Values of density, formation energy and mean nearest-neighbour distance for 13 crystals of space group P3m1 that contain arsenic are given below. They were computed with SIESTA 5.4.2 using vdW-DF-cx. The column for mean atomic mass is computed from the formula alone.

| crystal | density (g/cm³) | formation energy (eV/atom) | mean nearest-neighbour distance (Å) | mean atomic mass (u) |
|---|---|---|---|---|
| Al3AsPN | 3.09 | −0.57 | 2.168 | 33.47 |
| AlGaAsN | 4.53 | −0.35 | 2.081 | 46.41 |
| Al3SbAs2 | 3.82 | −0.35 | 2.514 | 58.76 |
| Al2GaSbAs2 | 4.26 | −0.30 | 2.516 | 65.88 |
| Al2InSbAs2 | 4.45 | −0.28 | 2.536 | 73.40 |
| BiAsS2 | 6.02 | −0.26 | 2.714 | 87.01 |
| Ga2In2As3P | 5.06 | −0.24 | 2.512 | 78.10 |
| BiAsSe2 | 6.83 | −0.22 | 2.819 | 110.46 |
| Ga2In2SbAs3 | 5.32 | −0.15 | 2.597 | 89.45 |
| In3SbAs2 | 5.46 | −0.14 | 2.691 | 102.68 |
| Ga2In2BiAs3 | 5.84 | −0.10 | 2.615 | 100.35 |
| BiAsTe2 | 7.23 | −0.09 | 2.982 | 134.78 |
| BiAsTe | 7.58 | −0.05 | 2.933 | 137.17 |

Mean nearest-neighbour distance ranges from 2.081 Å for AlGaAsN to 2.982 Å for BiAsTe2. The data show a general tendency for mean atomic mass to increase as mean nearest-neighbour distance increases. One exception: mean nearest-neighbour distance is 2.516 Å for Al2GaSbAs2 and 2.512 Å for Ga2In2As3P, while mean atomic mass is 65.88 u for Al2GaSbAs2 and 78.10 u for Ga2In2As3P, so the mean atomic mass of Al2GaSbAs2 is lower despite its larger mean nearest-neighbour distance. The tendency also fails for BiAsS2 relative to Ga2In2BiAs3. With mean nearest-neighbour distance values of 2.714 Å and 2.615 Å, BiAsS2 has the larger mean nearest-neighbour distance, whereas its mean atomic mass of 87.01 u is lower than the value of 100.35 u for Ga2In2BiAs3. Mean nearest-neighbour distance increases at every step down the group in the series BiAsS2 2.714 Å, BiAsSe2 2.819 Å, BiAsTe2 2.982 Å.